### Comparing effective hole mass, effective electron mass and minimum direct gap in crystals that contain bismuth

We calculated the effective hole mass, effective electron mass and minimum direct gap of 7 crystals that contain bismuth with PBEsol, using GPAW 26.7.0. The results are shown in the table below. Before these calculations, the crystal structures had been relaxed with r2SCAN. The column with the mean atomic mass is different from the others, because it depends only on the formula and not on any calculation.

| crystal | structure | hole mass (mₑ) | electron mass (mₑ) | mean atomic mass (u) | minimum direct gap (eV) |
|---|---|---|---|---|---|
| BiVO4 | I4_1/amd | 0.792 | 1.146 | 53.99 | 2.474 |
| AlCoBi2O6 | R3 | 1.931 | 0.899 | 59.99 | 0.736 |
| BiBrO | Pnma | 1.114 | 0.565 | 101.63 | 2.760 |
| TaPb2BiO6 | Pmm2 | 1.304 | 0.556 | 90.03 | 1.629 |
| NbPb2BiO6 | I4/m | 0.408 | 0.408 | 81.23 | 1.554 |
| NaBiTe2 | Fdd2 | 0.338 | 0.202 | 121.79 | 0.923 |
| Y2Mg3Bi4 | P-43m | 0.313 | 0.142 | 120.74 | 1.313 |

The crystal with the largest effective hole mass is AlCoBi2O6 (1.931 mₑ), and the one with the smallest effective hole mass is Y2Mg3Bi4 (0.313 mₑ). The effective electron mass and the effective hole mass tend to go together here. In most cases, a crystal whose effective electron mass is larger also has an effective hole mass that is larger, although there can be exceptions. We can see an exception when we compare BiVO4 with TaPb2BiO6. BiVO4 has the larger effective electron mass (1.146 mₑ against 0.556 mₑ), and yet its effective hole mass of 0.792 mₑ is smaller than the 1.304 mₑ of TaPb2BiO6. Calculations of this kind do not tell us whether all of these crystals can actually be made. Some of them exist only on paper.